**Films that contain tin and their calculated surface energy, mean nearest-neighbour distance, band gap and ionisation energy**

This brief covers 8 films that contain tin. Their surface energy, mean nearest-neighbour distance, band gap and ionisation energy, as listed in the table, were calculated with PBE in VASP 6.6.1.

```
crystal          crystal structure   film  surface energy (J/m²)  mean nearest-neighbour distance (Å)  band gap (eV)  ionisation energy (eV)
Rb2SnF6(10-10)               P-3m1  5.4 Å                  0.174                               2.2189            5.2                   7.132
Sn2Sb2Se5(010)                  Cm  8.9 Å                  0.178                               2.7479            0.2                   4.671
SnPbSe2(100)                P4/nmm  6.5 Å                  0.352                               2.7379            0.5                   4.505
SnS(110)                      Pnma  9.5 Å                  0.355                               2.5543            0.9                   5.161
CdSnP2(11-20)                  R3m  4.2 Å                  0.361                               2.4755            1.3                   5.521
CdMoSnO6(11-20)               P312  5.3 Å                  0.637                               1.8935            2.4                   7.469
SrSnO3(100)                   Pnma  8.7 Å                  1.090                               2.1308            1.4                   5.983
SnO2(001)                     Pa-3  5.2 Å                  1.254                               2.0304            1.0                   7.285
```

Of all entries, the band gap is largest for Rb2SnF6(10-10), at 5.2 eV, and smallest for Sn2Sb2Se5(010), at 0.2 eV. In general, the ionisation energy is higher where the band gap is larger, although the trend is not strict. SrSnO3(100) and SnO2(001) run against this tendency. The band gap of SrSnO3(100) is larger (1.4 eV against 1.0 eV), yet its ionisation energy is lower (5.983 eV against 7.285 eV).